Calculated maximum gap near the Fermi level, outward shift of the neighbours and maximum shift of a host atom for point defects in crystals that contain tin

The table lists 6 point defects in crystals that contain tin with their maximum gap near the Fermi level, outward shift of the neighbours and maximum shift of a host atom. We calculated these values with r2SCAN+rVV10, using VASP 6.6.1.

| crystal | crystal structure | defect | max. gap near the Fermi level (eV) | mean outward shift of neighbours (Å) | max. shift of a host atom (Å) |
|---|---|---|---|---|---|
| GeSnO2 | P4/nmm | Ge vacancy, cell of 31 atoms | 0.8 | 0.2 | 0.2 |
| SnICl | Pnma | Sn vacancy, cell of 23 atoms | 1.3 | 0.0 | 1.0 |
| MgSnTeS | R3m | Te vacancy, cell of 27 atoms | 0.4 | -0.1 | 0.4 |
| Ge7SnSe7S | Pm | Se vacancy (site 4 of 7), cell of 31 atoms | 0.8 | 0.1 | 0.9 |
| Hf2SiSnO8 | I-4m2 | Hf vacancy (8-fold site), cell of 23 atoms | 2.4 | 0.3 | 0.4 |
| SnSeS | P3m1 | S-on-Sn antisite (next to 6 Se), cell of 24 atoms | 0.7 | -0.1 | 0.1 |

At 2.4 eV, the Hf vacancy in Hf2SiSnO8 shows the largest maximum gap near the Fermi level of the set. The Te vacancy in MgSnTeS shows the smallest, with 0.4 eV. In most cases, the crystals with a larger outward shift of the neighbours also have a larger maximum gap near the Fermi level. An exception appears for the Ge vacancy in GeSnO2 and the Sn vacancy in SnICl. Their outward shifts of the neighbours are 0.2 Å and 0.0 Å, so the outward shift of the neighbours of the Ge vacancy in GeSnO2 is larger. Their maximum gaps near the Fermi level are 0.8 eV and 1.3 eV, so the maximum gap near the Fermi level of the Ge vacancy in GeSnO2 is smaller. The mean maximum gap near the Fermi level is 0.6 eV over the 3 crystals that contain sulfur. It is 1.5 eV over the remaining crystals.